# Calculated degree of spin polarisation near the Fermi level, maximum atomic spin moment, Fermi velocity and density of states near the Fermi level of crystals that contain iron

Below are 6 crystals that contain iron with their degree of spin polarisation near the Fermi level, maximum atomic spin moment, Fermi velocity and density of states near the Fermi level. The values come from calculations with RPBE, run in PySCF. The structures were not relaxed with the method used here. They were relaxed with PBE first.

```
crystal   structure  degree of spin polarisation (%)  max. spin moment of an atom (μB)  mean Fermi velocity (×10⁵ m/s)  DOS within 0.2 eV of the Fermi level (states/eV per atom)
FePt3    Cu3Au type                               29                             3.488                             3.5                                                        0.9
FeCo3    Cu3Au type                               67                             2.779                             3.7                                                        0.9
FePd3    Cu3Au type                               43                             3.496                             3.3                                                        0.8
FeNi3    Cu3Au type                               59                             3.100                             3.4                                                        0.7
VFeIrGe       F-43m                               51                             1.954                             2.1                                                        0.6
VFeCoGe       F-43m                               82                             1.042                             2.1                                                        0.5
```

Going down the group in FeNi3 3.4 ×10⁵ m/s, FePd3 3.3 ×10⁵ m/s, FePt3 3.5 ×10⁵ m/s, the Fermi velocity does not change in one direction throughout. Crystals with a higher Fermi velocity mostly have a higher density of states near the Fermi level too. Compare FeNi3 and FePd3. The Fermi velocity is higher for FeNi3 (3.4 ×10⁵ m/s) than for FePd3 (3.3 ×10⁵ m/s). The density of states near the Fermi level is lower for FeNi3 (0.7 states/eV per atom) than for FePd3 (0.8 states/eV per atom).